# Calculated longitudinal speed of sound, maximum atomic spin moment and Fermi velocity of crystals of two elements

The table below holds the longitudinal speed of sound, maximum atomic spin moment and Fermi velocity of 6 crystals of two elements, obtained from PBE calculations performed in VASP 6.6.1. The column of mean atomic mass is derived from the formula alone.

| crystal | longitudinal speed of sound (km/s) | max. spin moment of an atom (μB) | mean Fermi velocity (×10⁵ m/s) | mean atomic mass (u) |
|---|---|---|---|---|
| CoRh (WC type) | 5.9 | 1.940 | 3.548 | 80.9 |
| NiPd (Pmmn) | 5.0 | 0.812 | 2.213 | 82.6 |
| TbN (rock salt) | 5.5 | 5.876 | 0.864 | 86.5 |
| PrTl3 (Cu3Au type) | 2.6 | 2.171 | 2.739 | 188.5 |
| Co3Cu (Cu3Au type) | 5.7 | 1.709 | 2.930 | 60.1 |
| EuS (rock salt) | 4.2 | 6.568 | 1.430 | 92.0 |

In most cases, the longitudinal speed of sound is lower where the mean atomic mass is higher. CoRh departs from this trend: its mean atomic mass of 80.9 u exceeds the 60.1 u of Co3Cu, yet its longitudinal speed of sound of 5.9 km/s is higher than the 5.7 km/s of Co3Cu. Among these crystals, the longitudinal speed of sound of CoRh is highest, at 5.9 km/s. That of PrTl3 is lowest, at 2.6 km/s.